**Density of states near the Fermi level and work function of films with (100) faces**

VASP was used to calculate the density of states near the Fermi level and work function of 9 films with (100) faces with r2SCAN, and the results were entered in the table. The crystal structures had been relaxed beforehand with PBE.

```
crystal,crystal structure,film,DOS within 0.2 eV of the Fermi level (states/eV per atom),work function (eV)
OsB2(100),Pmmn,4.3 Å,0.38,5.1
NiPtSiGe(100),P2_1,14.6 Å,0.42,4.8
Mo2AsP(100),Pmn2_1,5.0 Å,0.43,4.6
NiRuGe2(100),P2_1,14.3 Å,0.42,4.5
GaSb(100),I-4m2,16.6 Å,0.40,4.3
YNi2Si2(100),I4/mmm,6.0 Å,0.63,4.2
TaNbN(100),P4/nmm,4.7 Å,0.74,3.8
Ti2Mo2CN(100),Imm2,4.2 Å,0.61,3.8
TiCu(100),Pnma,10.4 Å,1.23,3.4
```

No crystal in the table exceeded OsB2(100) in work function, which came to 5.1 eV, and none fell below TiCu(100), at 3.4 eV. The crystals with the higher density of states near the Fermi level generally had the smaller work function. Not every crystal followed this tendency. Mo2AsP(100), with a density of states near the Fermi level of 0.43 states/eV per atom, had a higher density of states near the Fermi level than GaSb(100) (0.40 states/eV per atom), yet its work function of 4.6 eV was larger than the 4.3 eV of GaSb(100).